**Table of minimum direct gap, effective hole mass and elastic constant C11 for crystals that contain lead**

In the following table, 11 crystals that contain lead are compared by their minimum direct gap, effective hole mass and elastic constant C11, as calculated with r2SCAN in the unnamed code.

```
crystal            structure  minimum direct gap (eV)  hole mass (mₑ)  C11 (GPa)
CsPbI3      cubic perovskite                    1.711           0.153       40.5
RbPb2AsBr2             P-6m2                    0.415           0.454       40.6
Cs2GePbI6              Fm-3m                    1.151           0.103       42.7
Pb6TeSe5                P3m1                    1.160           0.324       46.0
CsPbBr3     cubic perovskite                    2.048           0.178       50.1
CsPbCl3     cubic perovskite                    2.466           0.213       58.0
LiRePb2O6              Fm-3m                    1.837           0.486      144.0
HfTiPb2O6               P4mm                    3.337           0.560      268.2
Sr2HfPbO6              Fm-3m                    3.254           1.280      293.4
Ba3Hf2PbO9            P4/mmm                    1.674           0.633      303.3
PbTiO3      cubic perovskite                    1.924           0.449      320.3
```

Across the table, the effective hole mass is usually larger where the elastic constant C11 is higher. The tendency does not hold for CsPbBr3 and RbPb2AsBr2: CsPbBr3 has the higher elastic constant C11 of the two, 50.1 GPa against 40.6 GPa, but its effective hole mass, 0.178 mₑ, is smaller than that of RbPb2AsBr2, 0.454 mₑ. Values of the elastic constant C11 extend from 320.3 GPa in the case of PbTiO3 to 40.5 GPa in the case of CsPbI3. Such calculations leave open whether all the crystals listed can be made, and some exist only as theoretical structures.